Calculated values (LDA, CP2K 2026.2) of the change in volume per atom and distance to the site's neighbours are listed for 14 point defects in crystals that contain selenium.

```
crystal,crystal structure,defect,change in volume (%),mean distance to neighbours (Å)
Sb2Te2Se,R-3m,"As-doped, cell of 65 atoms",-0.4,2.90
BiSe,P-3m1,16.7% Sb,-1.3,2.90
Pb2SeS,R-3m,"In-doped, cell of 28 atoms",-1.0,2.84
Mo2Te3Se,Pm,8.33% Bi,-0.2,2.82
Cd3Hg3Se4S2,P3m1,25% Sb,2.2,2.78
Bi2Sb2Te5Se,Cm,"S-doped, cell of 30 atoms",-1.3,2.76
MoTeSe,P6_3mc,"Sb-doped, +1% biaxial strain in the (0001) plane, cell of 24 atoms",-1.1,2.70
GeSnSeS,R3m,14.3% P,-2.5,2.70
MoSeS,C2/m,"Te-doped, cell of 24 atoms",3.1,2.68
Zr2SeS3,P3m1,8.33% As,-0.5,2.63
InCuSe2,I-42d,25% Cd,-0.6,2.60
Cd4SeS3,P3m1,25% Al,-2.6,2.43
Al4TeSeS2,P3m1,"Zn-doped, cell of 32 atoms",-1.8,2.39
Zn5Se2S3,R3m,20% Ga,3.8,2.39
```

In this table, distance to the site's neighbours and change in volume per atom show no clear relation.